# Mean nearest-neighbour distance and work function calculated for films with (100) faces

I calculated the mean nearest-neighbour distance and work function of 18 films with (100) faces with PBE, using VASP 6.6.1, and collected the results in the following table.

| crystal | crystal structure | film | mean nearest-neighbour distance (Å) | work function (eV) |
|---|---|---|---|---|
| LiFeF4(100) | Cmmm | 9.7 Å | 1.8844 | 8.0 |
| ZrTiN2(100) | Pmmn | 4.6 Å | 2.0206 | 3.5 |
| AlNi4Si3(100) | – | 10 Å, Al at the surface | 2.2999 | 4.1 |
| AlNi3Si2(100) | – | 8 Å, Al at the surface | 2.3035 | 4.2 |
| Ni2SiGe(100) | P2_1 | 4.7 Å | 2.3555 | 4.5 |
| PdPtSi2(100) | Pmn2_1 | 7.1 Å | 2.3938 | 4.7 |
| Li3Zn2Be5As5(100) | – | 9 Å, Zn at the surface | 2.4085 | 4.3 |
| ZrNiSi2(100) | Pmn2_1 | 3.9 Å | 2.4286 | 4.3 |
| CoCu(100) | C2/m | 12.3 Å | 2.4419 | 4.8 |
| TiTaS2(100) | Imm2 | 8.2 Å | 2.4541 | 3.8 |
| Pt2Si(100) | I4/mmm | 9.9 Å | 2.4599 | 5.2 |
| AlPt2Ge3(100) | – | 12 Å, Al at the surface | 2.4783 | 4.3 |
| PdSe2(100) | Pa-3 | 12.4 Å | 2.4800 | 4.9 |
| HfTi2Ni3(100) | – | 8 Å, Hf at the surface | 2.5111 | 3.0 |
| CaPd2As2(100) | I4/mmm | 4.4 Å | 2.5475 | 4.2 |
| Al6Cu(100) | C2/m | 4.4 Å | 2.5966 | 4.3 |
| HfSiTe(100) | P4/nmm | 3.7 Å | 2.7230 | 4.4 |
| MgZn(100) | Pmmn | 4.7 Å | 2.7563 | 3.7 |

Of all the crystals in the table, LiFeF4(100) had the largest work function (8.0 eV), and HfTi2Ni3(100) had the smallest work function (3.0 eV). Across the table, the mean nearest-neighbour distance did not follow the work function in any clear way. Splitting the table into the 3 crystals that contain titanium and the rest gave a mean work function of 3.4 eV for the first group and 4.7 eV for the second.